## Table of crystals of three elements with formation energy and mean nearest-neighbour distance

The table holds 20 crystals of three elements. It lists their formation energy and mean nearest-neighbour distance. VASP 6.6.1 was used to compute these with PBE+D3(BJ). Mean atomic mass is taken from the formula. It is not part of the computed results.

| crystal | mean atomic mass (u) | formation energy (eV/atom) | mean nearest-neighbour distance (Å) |
|---|---|---|---|
| AlB7N8 (Cmm2) | 13.42 | -1.11 | 1.4709 |
| ScB6N7 (Fmm2) | 14.85 | -1.08 | 1.4776 |
| LiPO2 (P3m1) | 17.48 | -1.54 | 1.8100 |
| ZnPbO3 (C2/m) | 64.12 | -1.08 | 2.0415 |
| MgSe3N (R-3) | 55.05 | -0.05 | 2.0451 |
| ZrSnO4 (P-3m1) | 45.66 | -2.40 | 2.1185 |
| AlB5Sb6 (Amm2) | 67.63 | 0.92 | 2.1846 |
| Be4I5Br3 (P1) | 75.86 | -0.93 | 2.2838 |
| YTaS6 (Pm) | 57.78 | -1.14 | 2.3253 |
| MgCd2Cl6 (P-31m) | 51.31 | -1.45 | 2.5487 |
| Re4Te3Se5 (P3m1) | 126.87 | 0.03 | 2.5646 |
| Nb4Se7S (P3m1) | 79.71 | -0.90 | 2.5710 |
| VSnSe4 (P-3m1) | 80.92 | -0.44 | 2.6134 |
| In4Se3S (R3m) | 91.03 | -0.50 | 2.6302 |
| GaPI (P-3m1) | 75.87 | -0.01 | 2.6413 |
| AlAuBr4 (R-3m) | 90.59 | -0.50 | 2.7182 |
| As2Te2S (R3m) | 87.42 | -0.04 | 2.7301 |
| CuAu3Sn4 (P2/m) | 141.16 | -0.16 | 2.7354 |
| Bi2Te2Se (C2/m) | 150.43 | -0.21 | 2.9068 |
| Ga2Bi2Te3 (R-3m) | 134.32 | -0.14 | 2.9069 |

The mean nearest-neighbour distance ranges from 1.4709 Å to 2.9069 Å. The low end is AlB7N8. The high end is Ga2Bi2Te3. Crystals with a larger mean nearest-neighbour distance mostly have a higher mean atomic mass as well. This is a tendency, not a strict rule. An exception: GaPI has a mean nearest-neighbour distance of 2.6413 Å, above the 2.5646 Å of Re4Te3Se5. Its mean atomic mass, 75.87 u, is lower than the 126.87 u of Re4Te3Se5. MgCd2Cl6 has a mean nearest-neighbour distance of 2.5487 Å, and Re4Te3Se5 one of 2.5646 Å. These are nearly equal. The mean atomic mass is 51.31 u for MgCd2Cl6 but 126.87 u for Re4Te3Se5.